For 12 crystals that contain phosphorus, I calculated the mean nearest-neighbour distance and formation energy with r2SCAN as implemented in VASP. The results are collected in the following table. Unlike the other columns, the mean atomic mass was not calculated but obtained from the formula.

<table>
<tr><th>crystal</th><th>structure</th><th>mean nearest-neighbour distance (Å)</th><th>mean atomic mass (u)</th><th>formation energy (eV/atom)</th></tr>
<tr><td>AlBiAsP</td><td>R3m</td><td>2.544</td><td>85.46</td><td>-0.150</td></tr>
<tr><td>Al2Ga2Sb3P</td><td>Cmm2</td><td>2.514</td><td>73.71</td><td>-0.285</td></tr>
<tr><td>Al2B3P5</td><td>R3m</td><td>2.061</td><td>24.13</td><td>-0.325</td></tr>
<tr><td>Mo6As5P</td><td>P-62m</td><td>2.509</td><td>81.77</td><td>-0.343</td></tr>
<tr><td>V2SiP2S2</td><td>P-6m2</td><td>2.331</td><td>36.58</td><td>-0.380</td></tr>
<tr><td>RbCdP</td><td>P4/nmm</td><td>2.980</td><td>76.28</td><td>-0.450</td></tr>
<tr><td>TaP</td><td>rock salt</td><td>2.523</td><td>105.96</td><td>-0.463</td></tr>
<tr><td>AlInP2</td><td>P-4m2</td><td>2.425</td><td>50.94</td><td>-0.539</td></tr>
<tr><td>Y2ZnP2Br2</td><td>R3m</td><td>2.555</td><td>66.42</td><td>-1.364</td></tr>
<tr><td>Lu4Sb2AsP</td><td>P2/m</td><td>2.872</td><td>131.16</td><td>-1.447</td></tr>
<tr><td>La2PN</td><td>P4/nmm</td><td>2.536</td><td>80.70</td><td>-1.574</td></tr>
<tr><td>AlPO4</td><td>P6_422</td><td>1.554</td><td>20.33</td><td>-2.916</td></tr>
</table>

The mean nearest-neighbour distance and the mean atomic mass mostly rise together in this table: a larger mean nearest-neighbour distance usually goes with a higher mean atomic mass. The tendency does not hold for RbCdP and TaP. The mean nearest-neighbour distance of RbCdP is larger (2.980 Å, against 2.523 Å for TaP). Its mean atomic mass is lower (76.28 u, against 105.96 u). The mean nearest-neighbour distance ranges from 1.554 Å for AlPO4 to 2.980 Å for RbCdP.